The following table holds calculated elastic constant C44, formation energy and elastic constant C13 for 8 crystals of three elements. The calculations used SevenNet-l3i5 and were run in SevenNet 0.13.0. Mean atomic masses are given by the formula of each crystal and are not calculated results.

| crystal | structure | mean atomic mass (u) | C44 (GPa) | formation energy (eV/atom) | C13 (GPa) |
|---|---|---|---|---|---|
| CoNiCu | I4mm | 60 | 120.44 | 0.03 | 160.8 |
| Hf3TiC4 | R-3m | 79 | 188.21 | -0.95 | 136.6 |
| Ta3NbAl4 | I4/mmm | 93 | 48.60 | -0.30 | 136.0 |
| Al5CuRu | P-6m2 | 43 | 30.06 | -0.17 | 101.2 |
| YAsO4 | I4_1/amd | 38 | 56.17 | -2.36 | 86.3 |
| BaPbF4 | R-3m | 70 | 25.81 | -3.17 | 46.2 |
| BaTiTe3 | P3m1 | 114 | 1.54 | -0.89 | 32.5 |
| GaInAs2 | P3m1 | 84 | 22.64 | -0.26 | 31.9 |

No crystal here exceeds Hf3TiC4 in elastic constant C44, and none falls below BaTiTe3. On the whole, a higher elastic constant C13 goes with a higher elastic constant C44. CoNiCu and Hf3TiC4 go against this tendency: CoNiCu has the higher elastic constant C13 of the two (160.8 GPa against 136.6 GPa), yet its elastic constant C44, 120.44 GPa, is lower than that of Hf3TiC4, 188.21 GPa. A nearly equal elastic constant C13, 136.6 GPa for Hf3TiC4 and 136.0 GPa for Ta3NbAl4, does not mean a similar elastic constant C44. The values are 188.21 GPa and 48.60 GPa.